The following table contains calculated minimum direct gap and ionisation energy for 9 films with (010) faces. The calculations used HSE06 as implemented in VASP. The crystal structures were relaxed beforehand with PBEsol, a different method from the one used for these values.

```
crystal          crystal structure                   film  minimum direct gap (eV)  ionisation energy (eV)
CaH2(010)                     Pnma                  3.5 Å                     4.70                   5.776
CsPbBr3(010)                  Pnma                  4.5 Å                     4.70                   6.986
SnSiO4(010)                      –  9 Å, O at the surface                     3.76                   9.085
TiSnO4(010)                   Cmmm                 13.3 Å                     3.47                   8.433
Mg3ZnO4(010)                  C2/m                  7.5 Å                     2.81                   5.594
Al5InAs6(010)                   Cm                 12.2 Å                     2.20                   5.710
ZrHfS4(010)                 P2_1/m                  7.5 Å                     2.06                   5.995
AlGa2Sb2As(010)               Imm2                  8.5 Å                     1.51                   5.079
CaAgSb(010)                   Pnma                  6.8 Å                     0.87                   4.409
```

The table shows a tendency for the ionisation energy to rise with the minimum direct gap. Contrary to this tendency, the ionisation energy of CaH2(010) (5.776 eV) is lower than that of TiSnO4(010) (8.433 eV), even though the minimum direct gap of CaH2(010) (4.70 eV) is larger than that of TiSnO4(010) (3.47 eV). Mg3ZnO4(010) and ZrHfS4(010) also run counter to the tendency. Although Mg3ZnO4(010) has the larger minimum direct gap, at 2.81 eV compared with 2.06 eV, its ionisation energy of 5.594 eV is lower than the 5.995 eV of ZrHfS4(010). Of the crystals listed, SnSiO4(010) has the highest ionisation energy (9.085 eV) and CaAgSb(010) the lowest (4.409 eV).